Worked example: effective electron mass and shear modulus for crystals that contain tellurium

This exercise uses calculated data for 12 crystals that contain tellurium. The table gives effective electron mass and shear modulus, obtained with PBEsol in the unnamed plane-wave code.

```
crystal,electron mass (mₑ),shear modulus (GPa)
Zn6Te2Se3S (P1),0.07,33
KAgTe (P4/nmm),0.13,12
AlGaTeS2 (Cc),0.36,20
Pb2TeSe (R-3m),0.12,28
AlAgTeSe (I2_12_12_1),0.11,17
Mg2Cd2TeS3 (Pm),0.18,15
Mg2AlAgTe4 (I-42m),0.14,14
Ge3TeSeS (Cm),0.23,32
In4Te5O (Cm),0.13,11
MgZnCd2Te4 (Pm),0.09,15
Cd4HgTe5 (Imm2),0.03,14
AlAgSiTe4 (I-4),0.41,19
```

The largest effective electron mass in the table belongs to AlAgSiTe4, at 0.41 mₑ. The smallest belongs to Cd4HgTe5, at 0.03 mₑ. Plotting the effective electron mass against the shear modulus would give a scattered picture. In this table the two show no clear connection. Split the table into two groups. The 4 crystals that contain aluminium have a mean effective electron mass of 0.26 mₑ. The others have a mean of 0.12 mₑ.